**Crystals that contain palladium and their volume per atom, formation energy and density of states near the Fermi level**

Below are 10 crystals that contain palladium with their volume per atom, formation energy and density of states near the Fermi level. The values come from calculations with r2SCAN, run in VASP.

| crystal | volume per atom (Å³) | formation energy (eV/atom) | DOS within 0.2 eV of the Fermi level (states/eV per atom) |
|---|---|---|---|
| BaPd2Sb2 (P4/mmm) | 25.9 | -0.778 | 0.37 |
| AuPdPb4 (I422) | 25.0 | -0.150 | 0.42 |
| LaPd2Ge2 (I4/mmm) | 19.5 | -0.901 | 0.51 |
| Ag2PdSn (Pmmn) | 17.7 | -0.166 | 0.35 |
| Ag3Pd3Sn2 (Pmm2) | 17.3 | -0.223 | 0.38 |
| BaPd3O4 (Cmmm) | 16.2 | -1.050 | 0.53 |
| Pd2Pt4Si2Ge (Immm) | 15.8 | -0.648 | 0.28 |
| TiPdSiGe (Pmn2_1) | 15.2 | -0.409 | 0.31 |
| Co2Pd2Si5Ge (P4mm) | 13.0 | -0.028 | 0.47 |
| CoPdSi (P6_3/mmc) | 12.2 | -0.292 | 0.59 |

No clear tendency connects the density of states near the Fermi level with the volume per atom in these crystals. The largest value of the density of states near the Fermi level is 0.59 states/eV per atom, for CoPdSi. The smallest is 0.28 states/eV per atom, for Pd2Pt4Si2Ge.